This section reports the mean nearest-neighbour distance and effective electron mass of 12 crystals that contain arsenic. The values were computed at the LDA level using SIESTA.

\begin{tabular}{lrrr}
\hline
crystal & structure & mean nearest-neighbour distance (Å) & electron mass (mₑ) \\
\hline
Y2Mg3As4 & P-43m & 2.705 & 0.401 \\
Ga2BAs2P & Imm2 & 2.170 & 0.321 \\
AlGa4Sb2AsP2 & Cm & 2.414 & 0.210 \\
Ga6As3PN2 & P1 & 2.111 & 0.092 \\
Al3SbAsP & P3m1 & 2.440 & 0.329 \\
BaMg2As2 & P-3m1 & 2.808 & 0.328 \\
Al6AsN5 & P31m & 1.925 & 0.289 \\
AlGa2Sb2As & P3m1 & 2.538 & 0.052 \\
AlB7As8 & Imm2 & 1.980 & 0.210 \\
Al3In2As5 & C2 & 2.481 & 0.070 \\
In5AsP4 & R3m & 2.540 & 0.035 \\
Al6Sb3As2P & P3m1 & 2.497 & 0.363 \\
\hline
\end{tabular}

The effective electron mass ranges from 0.035 mₑ for In5AsP4 to 0.401 mₑ for Y2Mg3As4. The effective electron mass does not follow the mean nearest-neighbour distance in any evident way. With mean nearest-neighbour distances of 2.481 Å and 2.497 Å, Al3In2As5 and Al6Sb3As2P are close in mean nearest-neighbour distance. In effective electron mass they are far apart, at 0.070 mₑ and 0.363 mₑ.